Table of maximum shift of a host atom and gap between filled and empty levels for zirconium interstitials

Below are maximum shift of a host atom and gap between filled and empty levels for 6 zirconium interstitials. Every value comes from r2SCAN calculations done in VASP.

| crystal | crystal structure | defect | max. shift of a host atom (Å) | gap between filled and empty levels (eV) |
|---|---|---|---|---|
| ZrC | zinc blende | Zr interstitial, cell of 33 atoms | 0.415 | 0.0 |
| Zr3HfO8 | Pmm2 | Zr interstitial, cell of 25 atoms | 0.205 | 0.9 |
| ZrHfO4 | I4_1/a | Zr interstitial, cell of 25 atoms | 0.230 | 1.0 |
| Ba2ZrSnO6 | P4/mmm | Zr interstitial, cell of 31 atoms | 2.160 | 1.0 |
| ZrHf3O8 | Pmm2 | Zr interstitial, cell of 25 atoms | 0.191 | 1.3 |
| SrZrTeO6 | P312 | Zr interstitial, cell of 28 atoms | 0.478 | 2.5 |

The largest gap between filled and empty levels in the table belongs to the Zr interstitial in SrZrTeO6 (2.5 eV), the smallest gap between filled and empty levels to the Zr interstitial in ZrC (0.0 eV). Knowing the maximum shift of a host atom of a crystal here says little about its gap between filled and empty levels.